# Volume per atom and density across crystals that contain platinum, as calculated

For 13 crystals that contain platinum, the volume per atom and density were calculated with MACE-MPA-0 in MACE 0.3.16, and the table gathers the results.

<table>
<tr><th>crystal</th><th>structure</th><th>volume per atom (Å³)</th><th>density (g/cm³)</th></tr>
<tr><td>TaPt</td><td>CsCl type</td><td>17.076</td><td>18.28</td></tr>
<tr><td>PtSiS</td><td>P2_13</td><td>16.683</td><td>8.47</td></tr>
<tr><td>Al2Pt</td><td>I4/mcm</td><td>16.221</td><td>8.50</td></tr>
<tr><td>Al2Ni2CuPt</td><td>P-4m2</td><td>15.597</td><td>7.63</td></tr>
<tr><td>NbAlCuPt</td><td>F-43m</td><td>15.219</td><td>10.33</td></tr>
<tr><td>Pt3Ir5Si4</td><td>P3m1</td><td>14.996</td><td>15.31</td></tr>
<tr><td>Ni2Pt2SiGe3</td><td>Pm</td><td>14.962</td><td>10.45</td></tr>
<tr><td>NiCu8Pt3</td><td>Pmmm</td><td>12.880</td><td>12.38</td></tr>
<tr><td>NiPtRu3Si5</td><td>P4mm</td><td>12.667</td><td>9.14</td></tr>
<tr><td>Fe7Pt</td><td>Cmmm</td><td>12.546</td><td>9.70</td></tr>
<tr><td>Fe3Ni2Pt</td><td>Pmma</td><td>12.350</td><td>10.76</td></tr>
<tr><td>CuPtO2</td><td>Pmna</td><td>12.018</td><td>10.04</td></tr>
<tr><td>FePtB</td><td>Ima2</td><td>10.979</td><td>13.20</td></tr>
</table>

The highest density in the table belongs to TaPt, at 18.28 g/cm³, and the lowest density to Al2Ni2CuPt, at 7.63 g/cm³. Knowing the density of a crystal here says little about its volume per atom. A crystal's density equals mean atomic mass over volume per atom. In units of u and Å³, the factor 1.6605 converts this ratio to g/cm³.